### Table of calculated band gap and volume per atom for crystals of three elements

Listed below are 6 crystals of three elements together with their band gap and volume per atom. Each value is the result of an AM05 calculation performed in VASP 6.6.1.

```
crystal,structure,band gap (eV),volume per atom (Å³)
LiTaO3,cubic perovskite,2.29,12.16
LaAuO2,Pnnm,2.17,16.69
TiTaNb2,P4mm,0.00,17.32
MgPtSb,half-Heusler,0.00,20.55
AlGa2As3,I-4m2,0.86,22.88
In7Au4Sn,P-43m,0.00,23.39
```

There is a general tendency for the band gap to be smaller in crystals with a larger volume per atom. Not every pair follows the trend, however. AlGa2As3 has a larger volume per atom than TiTaNb2, with 22.88 Å³ compared with 17.32 Å³, but its band gap of 0.86 eV is larger than the 0.00 eV of TiTaNb2.